So far I have finished 12 crystals of space group Pmn2_1. The table shows their Young's modulus and maximum zone-centre phonon frequency without LO shift, all calculated with PET-OMat-S in UPET 0.3.1.

```
crystal     Young's modulus (GPa)  max. phonon at Γ, no LO shift (cm⁻¹)
VMo2N3                      467.2                                   648
ZrHfC                       235.5                                   591
TiMoSi2                     235.6                                   426
Ti2CoNiSi2                  233.3                                   425
ZrTiSi2                     217.8                                   410
ZrNiSi2                     166.1                                   404
ZrPtSi2                     146.7                                   355
ZrPdSi2                     141.4                                   349
HfPtSi2                     135.4                                   346
MgCuSe2                      19.4                                   276
YVAs4                       104.5                                   257
CuAgAs2Se2                   38.9                                   252
```

The maximum zone-centre phonon frequency without LO shift ranges from 252 cm⁻¹ for CuAgAs2Se2 to 648 cm⁻¹ for VMo2N3. Broadly, a crystal with a higher maximum zone-centre phonon frequency without LO shift also has a higher Young's modulus in these results. I note an exception in ZrHfC compared with TiMoSi2: its maximum zone-centre phonon frequency without LO shift is higher (591 cm⁻¹ versus 426 cm⁻¹), while its Young's modulus is lower (235.5 GPa versus 235.6 GPa). For the series ZrNiSi2 404 cm⁻¹, ZrPdSi2 349 cm⁻¹, ZrPtSi2 355 cm⁻¹, in which a single element moves down its group, the maximum zone-centre phonon frequency without LO shift does not follow a single direction.